# Computed longitudinal speed of sound, maximum zone-centre phonon frequency without LO shift and Young's modulus for crystals of space group Cm that contain tellurium

Listed below are 16 crystals of space group Cm that contain tellurium together with their longitudinal speed of sound, maximum zone-centre phonon frequency without LO shift and Young's modulus. These values were obtained from PET-OMat-S calculations in UPET 0.3.1.

<table>
<tr><th>crystal</th><th>longitudinal speed of sound (km/s)</th><th>max. phonon at Γ, no LO shift (cm⁻¹)</th><th>Young's modulus (GPa)</th></tr>
<tr><td>TiWSnTe6</td><td>2.10</td><td>257.37</td><td>26.93</td></tr>
<tr><td>Ge2BiSb3Te8</td><td>2.54</td><td>155.10</td><td>24.54</td></tr>
<tr><td>Ge5SnTe4Se2</td><td>3.06</td><td>175.64</td><td>44.44</td></tr>
<tr><td>ZnCd3Te2Se2</td><td>3.38</td><td>188.81</td><td>42.62</td></tr>
<tr><td>Ga2In2Te5S</td><td>2.64</td><td>267.37</td><td>30.95</td></tr>
<tr><td>Hf4TeSe2S5</td><td>3.45</td><td>310.22</td><td>63.62</td></tr>
<tr><td>Ge2PbTe2Se</td><td>2.81</td><td>169.04</td><td>38.56</td></tr>
<tr><td>Ge3Sn2Te4Se</td><td>2.95</td><td>174.83</td><td>41.36</td></tr>
<tr><td>Mg2ZnHg2Te5</td><td>3.10</td><td>250.01</td><td>36.70</td></tr>
<tr><td>Ge2SnTe2Se</td><td>2.94</td><td>156.16</td><td>40.16</td></tr>
<tr><td>Zn2HgPbTe4</td><td>2.34</td><td>171.41</td><td>23.29</td></tr>
<tr><td>Zn2CdTe3</td><td>3.40</td><td>174.00</td><td>47.07</td></tr>
<tr><td>Zn3HgTe2SeS</td><td>3.55</td><td>251.33</td><td>54.04</td></tr>
<tr><td>Mn2TeS</td><td>3.48</td><td>264.51</td><td>29.41</td></tr>
<tr><td>Li4SiGeTe6</td><td>3.00</td><td>373.57</td><td>27.50</td></tr>
<tr><td>TiReSnTe6</td><td>2.37</td><td>273.85</td><td>30.21</td></tr>
</table>

- No clear relation between longitudinal speed of sound and maximum zone-centre phonon frequency without LO shift is apparent in this table.
- Despite closely similar values of longitudinal speed of sound (2.95 km/s for Ge3Sn2Te4Se, 3.00 km/s for Li4SiGeTe6), the maximum zone-centre phonon frequency without LO shift is 174.83 cm⁻¹ for Ge3Sn2Te4Se and 373.57 cm⁻¹ for Li4SiGeTe6.
- Averaged over the 4 crystals that contain sulfur, the maximum zone-centre phonon frequency without LO shift is 273.36 cm⁻¹. For the others, the average is 209.98 cm⁻¹.
- The maximum zone-centre phonon frequency without LO shift ranges from 155.10 cm⁻¹ for Ge2BiSb3Te8 to 373.57 cm⁻¹ for Li4SiGeTe6.